## Results for crystals that contain fluorine: mean nearest-neighbour distance, maximum zone-centre phonon frequency without LO shift and electronic permittivity

Calculated with PBEsol in VASP 6.6.1, the mean nearest-neighbour distance, maximum zone-centre phonon frequency without LO shift and electronic permittivity of 12 crystals that contain fluorine are collected in the table below.

| crystal | mean nearest-neighbour distance (Å) | max. phonon at Γ, no LO shift (cm⁻¹) | electronic relative permittivity |
|---|---|---|---|
| NaPF6 (Fm-3m) | 1.71 | 803.63 | 1.67 |
| Li2SnF6 (P-31m) | 2.00 | 551.23 | 2.28 |
| CsNaF2 (R-3m) | 2.57 | 267.69 | 2.33 |
| BaSrF4 (P4/nmm) | 2.56 | 353.02 | 2.36 |
| KBaF3 (cubic perovskite) | 2.51 | 479.91 | 2.41 |
| KCaCO3F (P-6m2) | 1.77 | 1462.22 | 2.46 |
| Be3CdF8 (C2/m) | 1.72 | 738.99 | 2.48 |
| CsHgF3 (cubic perovskite) | 2.48 | 360.96 | 3.31 |
| AgBiF4 (Pmn2_1) | 2.35 | 396.89 | 3.63 |
| GeF2 (fluorite) | 2.36 | 262.20 | 3.89 |
| ScOF (R-3m) | 2.15 | 527.45 | 3.98 |
| Mg2ScSe3F (P-6m2) | 2.55 | 345.74 | 7.89 |

In most pairs, the crystal with the higher maximum zone-centre phonon frequency without LO shift has the smaller mean nearest-neighbour distance. BaSrF4 and GeF2 run against this tendency: BaSrF4 has the higher maximum zone-centre phonon frequency without LO shift (353.02 cm⁻¹ against 262.20 cm⁻¹), yet its mean nearest-neighbour distance is larger, 2.56 Å against 2.36 Å. The highest maximum zone-centre phonon frequency without LO shift in the table belongs to KCaCO3F, at 1462.22 cm⁻¹, and the lowest to GeF2, at 262.20 cm⁻¹.